# Calculated mean nearest-neighbour distance, density of states near the Fermi level, formation energy and density for crystals of space group P-6m2

Below are 16 crystals of space group P-6m2. For each one, the table gives mean nearest-neighbour distance, density of states near the Fermi level, formation energy and density. The values come from PBEsol calculations in CP2K 2026.2.

```json
[
  {"crystal": "LaGePb", "mean nearest-neighbour distance (Å)": 3.042, "DOS within 0.2 eV of the Fermi level (states/eV per atom)": 0.6, "formation energy (eV/atom)": -0.409, "density (g/cm³)": 8.1},
  {"crystal": "SrAlSn", "mean nearest-neighbour distance (Å)": 2.973, "DOS within 0.2 eV of the Fermi level (states/eV per atom)": 0.4, "formation energy (eV/atom)": -0.387, "density (g/cm³)": 4.4},
  {"crystal": "LaInGe", "mean nearest-neighbour distance (Å)": 2.902, "DOS within 0.2 eV of the Fermi level (states/eV per atom)": 0.2, "formation energy (eV/atom)": -0.607, "density (g/cm³)": 7.0},
  {"crystal": "BaAlGe", "mean nearest-neighbour distance (Å)": 2.890, "DOS within 0.2 eV of the Fermi level (states/eV per atom)": 0.5, "formation energy (eV/atom)": -0.503, "density (g/cm³)": 4.6},
  {"crystal": "SrAlGa", "mean nearest-neighbour distance (Å)": 2.848, "DOS within 0.2 eV of the Fermi level (states/eV per atom)": 0.5, "formation energy (eV/atom)": -0.381, "density (g/cm³)": 3.9},
  {"crystal": "NbIr6W", "mean nearest-neighbour distance (Å)": 2.709, "DOS within 0.2 eV of the Fermi level (states/eV per atom)": 0.4, "formation energy (eV/atom)": -0.508, "density (g/cm³)": 20.6},
  {"crystal": "TiNbIr6", "mean nearest-neighbour distance (Å)": 2.707, "DOS within 0.2 eV of the Fermi level (states/eV per atom)": 0.5, "formation energy (eV/atom)": -0.642, "density (g/cm³)": 18.7},
  {"crystal": "NbIr6Mo", "mean nearest-neighbour distance (Å)": 2.705, "DOS within 0.2 eV of the Fermi level (states/eV per atom)": 0.5, "formation energy (eV/atom)": -0.486, "density (g/cm³)": 19.3},
  {"crystal": "Pt4GePb", "mean nearest-neighbour distance (Å)": 2.665, "DOS within 0.2 eV of the Fermi level (states/eV per atom)": 0.6, "formation energy (eV/atom)": 0.081, "density (g/cm³)": 17.4},
  {"crystal": "Ru9Re", "mean nearest-neighbour distance (Å)": 2.644, "DOS within 0.2 eV of the Fermi level (states/eV per atom)": 0.8, "formation energy (eV/atom)": -0.018, "density (g/cm³)": 13.4},
  {"crystal": "TaPt4Ge", "mean nearest-neighbour distance (Å)": 2.602, "DOS within 0.2 eV of the Fermi level (states/eV per atom)": 0.7, "formation energy (eV/atom)": -0.389, "density (g/cm³)": 18.2},
  {"crystal": "V6GePb", "mean nearest-neighbour distance (Å)": 2.598, "DOS within 0.2 eV of the Fermi level (states/eV per atom)": 1.3, "formation energy (eV/atom)": 0.100, "density (g/cm³)": 8.3},
  {"crystal": "Pt4SiGe", "mean nearest-neighbour distance (Å)": 2.542, "DOS within 0.2 eV of the Fermi level (states/eV per atom)": 0.5, "formation energy (eV/atom)": -0.315, "density (g/cm³)": 16.2},
  {"crystal": "Ni2BrN", "mean nearest-neighbour distance (Å)": 2.207, "DOS within 0.2 eV of the Fermi level (states/eV per atom)": 1.0, "formation energy (eV/atom)": 0.393, "density (g/cm³)": 7.2},
  {"crystal": "TaNbN2", "mean nearest-neighbour distance (Å)": 2.191, "DOS within 0.2 eV of the Fermi level (states/eV per atom)": 0.2, "formation energy (eV/atom)": -1.389, "density (g/cm³)": 12.0},
  {"crystal": "ZrVC2", "mean nearest-neighbour distance (Å)": 2.126, "DOS within 0.2 eV of the Fermi level (states/eV per atom)": 0.3, "formation energy (eV/atom)": -0.323, "density (g/cm³)": 5.4}
]
```

There is a tendency here. A higher density of states near the Fermi level mostly means a higher formation energy. BaAlGe and ZrVC2 are one exception. The density of states near the Fermi level of BaAlGe is higher (0.5 states/eV per atom against 0.3 states/eV per atom). But its formation energy is lower (−0.503 eV/atom against −0.323 eV/atom).

The same happens with TaPt4Ge and Pt4SiGe. Here TaPt4Ge has a higher density of states near the Fermi level of 0.7 states/eV per atom, while Pt4SiGe has 0.5 states/eV per atom. Still, the formation energy of TaPt4Ge is lower: −0.389 eV/atom, compared with −0.315 eV/atom for Pt4SiGe. The highest formation energy in the table belongs to Ni2BrN. The lowest belongs to TaNbN2. For the 4 crystals that contain niobium, the mean formation energy comes to −0.756 eV/atom. For all other crystals, it comes to −0.230 eV/atom.